Crystals that contain selenium: bulk modulus and maximum zone-centre phonon frequency without LO shift

Here we compare 15 crystals that contain selenium. For each one the table gives the bulk modulus and maximum zone-centre phonon frequency without LO shift. The values come from MACE-MPA-0 calculations in MACE 0.3.16.

```
crystal       structure  bulk modulus (GPa)  max. phonon at Γ, no LO shift (cm⁻¹)
K6TaNbSe16           C2                14.8                                   263
Sb4Te5Se             Cm                19.5                                   174
ErTlTeSe            R3m                33.7                                   137
MnHg5Te4Se2          Cm                36.8                                   185
Sn4SeS7             R3m                38.5                                   310
TlCuSe2           P-4m2                42.3                                   164
Mg2Zn2CdSe5        Imm2                47.9                                   300
Pb6SeS5            C2/m                48.8                                   205
Mg3Cd5SeS7         P3m1                50.4                                   349
MnZnSe2           P-6m2                51.0                                   204
Ge4TeSeS2          C2/m                58.8                                   184
Zn4BeSe5            I-4                61.6                                   450
CeCu2BiSe2O2       P4mm                64.9                                   356
Si3Se2O4             C2                69.1                                  1067
MnCoSeC          Pmn2_1                90.9                                   458
```

The maximum zone-centre phonon frequency without LO shift of Si3Se2O4 is 1067 cm⁻¹. This is the highest value here. The lowest value belongs to ErTlTeSe, at 137 cm⁻¹. As a rule, a higher bulk modulus comes with a higher maximum zone-centre phonon frequency without LO shift. The rule is a tendency, not a law. Sn4SeS7 has a bulk modulus of 38.5 GPa and a maximum zone-centre phonon frequency without LO shift of 310 cm⁻¹. Ge4TeSeS2 has a higher bulk modulus, 58.8 GPa. Its maximum zone-centre phonon frequency without LO shift, 184 cm⁻¹, is nonetheless lower. This pair goes against the trend.